# Calculated density of states near the Fermi level, c-axis Drude plasma energy, volume per atom and formation energy of crystals that contain zirconium

Listed are 9 crystals that contain zirconium with their density of states near the Fermi level, c-axis Drude plasma energy, volume per atom and formation energy, all computed at the r2SCAN level in VASP.

| crystal | structure | DOS within 0.2 eV of the Fermi level (states/eV per atom) | c-axis Drude plasma energy (eV) | volume per atom (Å³) | formation energy (eV/atom) |
|---|---|---|---|---|---|
| ZrH2 | I4/mmm | 0.195 | 3.806 | 9.15 | -0.6407 |
| ZrTaSi | P4/nmm | 0.405 | 2.743 | 18.17 | -0.7568 |
| ZrB2 | P6/mmm | 0.100 | 4.426 | 10.29 | -1.0666 |
| Zr2Hf2O | P4/mmm | 0.650 | 4.773 | 18.41 | -1.1779 |
| ZrHfRuN3 | P3m1 | 0.347 | 4.808 | 11.02 | -1.2578 |
| Zr2WN3 | P-3m1 | 0.446 | 6.953 | 11.36 | -1.2703 |
| Zr2NbCN2 | I4mm | 0.310 | 3.586 | 11.92 | -1.4524 |
| Zr2NbN3 | P-3m1 | 0.348 | 7.491 | 11.60 | -1.7169 |
| Zr2HfCN2 | P-3m1 | 0.273 | 5.512 | 12.25 | -1.7384 |

Where the c-axis Drude plasma energy is higher, the formation energy is mostly lower. The tendency fails for Zr2Hf2O compared with Zr2NbCN2: c-axis Drude plasma energy 4.773 eV against 3.586 eV, yet formation energy -1.1779 eV/atom against -1.4524 eV/atom, so its formation energy is higher despite its higher c-axis Drude plasma energy. The 5 crystals that contain nitrogen have a mean c-axis Drude plasma energy of 5.670 eV, the others one of 3.937 eV.